**Computed formation energy, volume per atom, maximum zone-centre phonon frequency without LO shift and minimum optical phonon frequency: crystals that contain selenium**

Each row of the table below is one of 12 crystals that contain selenium. The columns give the formation energy, volume per atom, maximum zone-centre phonon frequency without LO shift and minimum optical phonon frequency, which we calculated with PET-MAD-S 1.6 in UPET.

| crystal | formation energy (eV/atom) | volume per atom (Å³) | max. phonon at Γ, no LO shift (cm⁻¹) | min. optical phonon at Γ (cm⁻¹) |
|---|---|---|---|---|
| Ge5SnTeSe5 (P3m1) | -0.17 | 25.232 | 212 | 30.38 |
| NbAsSe4 (Cmmm) | -0.29 | 24.663 | 229 | -133.04 |
| CdHg2SnSe4 (Pmmm) | -0.33 | 24.344 | 150 | -49.20 |
| Sn4PbTe4Se (I4mm) | -0.34 | 32.227 | 127 | -79.16 |
| ZnCu2SiSe3S (P1) | -0.55 | 20.289 | 432 | 56.72 |
| Sn2Pb3Se3S2 (R-3m) | -0.58 | 27.617 | 222 | 11.01 |
| In2Cu2Se3S (C2) | -0.58 | 23.678 | 290 | 54.66 |
| Pb4TeSeS2 (C2/m) | -0.63 | 29.440 | 181 | 28.30 |
| ZrSnSe4 (P-4m2) | -0.74 | 25.745 | 236 | 46.73 |
| Cs4SeS4 (P-43m) | -0.88 | 37.788 | 275 | 34.85 |
| Zn4CdSeS4 (R3m) | -0.93 | 21.297 | 341 | 34.93 |
| MgZn3Se4 (I-42m) | -1.01 | 23.584 | 299 | 76.72 |

The volume per atom was largest for Cs4SeS4 at 37.788 Å³ and smallest for ZnCu2SiSe3S at 20.289 Å³. As a rule, a higher maximum zone-centre phonon frequency without LO shift went along with a smaller volume per atom in this table. The rule was a tendency, and it had exceptions.

The trend breaks for Cs4SeS4 and CdHg2SnSe4. Although the maximum zone-centre phonon frequency without LO shift of Cs4SeS4 is higher (275 cm⁻¹, compared with 150 cm⁻¹ for CdHg2SnSe4), the volume per atom of Cs4SeS4 is larger (37.788 Å³, compared with 24.344 Å³). The mean volume per atom was 21.723 Å³ for the 3 crystals that contain zinc and 27.859 Å³ for all the others.

The table showed phonon frequencies, and a few of them were negative. A negative value here was the usual way to write an imaginary frequency, and it meant that this form of the structure was not stable. It is worth keeping in mind that these calculations said nothing about whether every crystal here can be made. Some are known only on paper.